We computed the maximum zone-centre phonon frequency without LO shift, mean nearest-neighbour distance and minimum optical phonon frequency of 17 crystals that contain lead with CHGNet 0.3.0 in the chgnet package. The values are listed below.

```
crystal                     max. phonon at Γ, no LO shift (cm⁻¹)  mean nearest-neighbour distance (Å)  min. optical phonon at Γ (cm⁻¹)
TiRu2PbO6 (R3)                                               482                               2.0562                            70.71
PbClF (P4/nmm)                                               217                               2.7651                            44.48
PbTiO3 (Amm2)                                                533                               1.9884                            40.61
Ti3WPb3O12 (R3)                                              788                               1.9173                            39.98
Mg3WPb3Sb2O14 (P321)                                         694                               1.9904                            39.22
SnPb3S4 (Cmmm)                                               243                               2.9766                            25.82
SnPbTe2 (Pmm2)                                                66                               3.1333                            20.68
PbTe (NiAs type)                                              87                               3.2948                            17.42
CsPbCl3 (cubic perovskite)                                    85                               3.1092                           −41.27
Cd3WPb3Sb2O14 (P321)                                         699                               2.0168                           −50.96
CsPbI3 (cubic perovskite)                                     77                               3.4704                           −53.57
LuPb2SbO6 (P4/mmm)                                           734                               2.1958                           −65.75
CsPbF3 (cubic perovskite)                                    112                               2.6594                          −104.83
HfPbO3 (cubic perovskite)                                    529                               2.2490                          −137.69
MgPb2TeO6 (Fm-3m)                                            723                               2.1404                          −163.11
LuTaPb2O6 (P4/mmm)                                           764                               2.1885                          −200.99
PbTiO3 (cubic perovskite)                                    392                               2.1523                          −225.71
```

Looking down the table, one sees that the maximum zone-centre phonon frequency without LO shift mostly runs opposite to the mean nearest-neighbour distance: crystals with a larger mean nearest-neighbour distance usually have a lower maximum zone-centre phonon frequency without LO shift. A comparison of LuTaPb2O6 with PbTiO3 (Amm2) runs against this tendency: LuTaPb2O6 has a larger mean nearest-neighbour distance (2.1885 Å against 1.9884 Å), and yet its maximum zone-centre phonon frequency without LO shift, 764 cm⁻¹, is higher than the 533 cm⁻¹ of PbTiO3 (Amm2). The mean nearest-neighbour distance ranges from 1.9173 Å for Ti3WPb3O12 to 3.4704 Å for CsPbI3. LuTaPb2O6 and PbTiO3 (cubic perovskite) have nearly the same mean nearest-neighbour distance (2.1885 Å and 2.1523 Å), but their maximum zone-centre phonon frequency without LO shift differs clearly: 764 cm⁻¹ for LuTaPb2O6 and 392 cm⁻¹ for PbTiO3 (cubic perovskite).

As is common practice, imaginary frequencies are listed here as negative numbers. Wherever such a value appears, the structure should be regarded as unstable in this form. The calculations do not establish that every crystal listed can be made, and some of them exist only on paper.